**Results for crystals of space group I4/mmm: mean nearest-neighbour distance, density and formation energy**

For 16 crystals of space group I4/mmm, the mean nearest-neighbour distance, density and formation energy given here were obtained from calculations with PET-MAD-S 1.6, performed in UPET 0.3.1. The mean atomic mass requires no calculation of the crystal, since it is fixed by the chemical formula.

```
crystal       mean nearest-neighbour distance (Å)  mean atomic mass (u)  density (g/cm³)  formation energy (eV/atom)
Pt4Ru                                      2.7171                176.28           19.592                        0.00
CaAu3                                      3.0132                157.75           13.281                       -0.57
Ta2Ru                                      2.7666                154.32           15.543                       -0.32
Pd3Pt                                      2.7621                128.59           14.247                       -0.04
Cs2AgBiI2Br4                               3.1023                115.61            4.905                       -1.33
ZnHg3Se2S2                                 2.6466                111.15            8.580                       -0.22
Pd3Mo                                      2.7256                103.80           11.621                       -0.02
BaAg2As2                                   2.8157                100.58            7.117                       -0.60
Tl2BC2                                     1.8824                 88.72            9.556                        1.12
NbAs2                                      2.7523                 80.92            7.953                       -0.38
LaRu2P2                                    2.5026                 80.60            7.400                       -1.18
Zr3Ta2CN4                                  2.2342                 70.36            9.966                       -1.41
TaNb2C3                                    2.2230                 67.13            9.893                       -0.71
Y2Al5In                                    3.0433                 53.44            4.427                       -0.43
Nb2VCN2                                    2.1006                 46.13            7.323                       -1.01
Y2Sc2GaN5                                  2.1578                 40.75            5.384                       -1.65
```

Among the crystals in the table, Pt4Ru has the highest density, at 19.592 g/cm³, and Y2Al5In has the lowest density, at 4.427 g/cm³. A higher density is, for the most part, accompanied by a higher mean atomic mass.

One deviation concerns TaNb2C3 and Cs2AgBiI2Br4. The density is higher for TaNb2C3, at 9.893 g/cm³ against 4.905 g/cm³, but the mean atomic mass of TaNb2C3, 67.13 u, is lower than that of Cs2AgBiI2Br4, 115.61 u. The volume per atom of Cs2AgBiI2Br4 is 39.14 Å³, whereas that of TaNb2C3 is 11.27 Å³. Because density is the mean atomic mass divided by this volume, the more spacious arrangement of Cs2AgBiI2Br4 makes it the less dense crystal even though its atoms are heavier. Among the crystals in the table, 3 contain ruthenium. Their mean density is 14.178 g/cm³, compared with 8.789 g/cm³ for the remainder.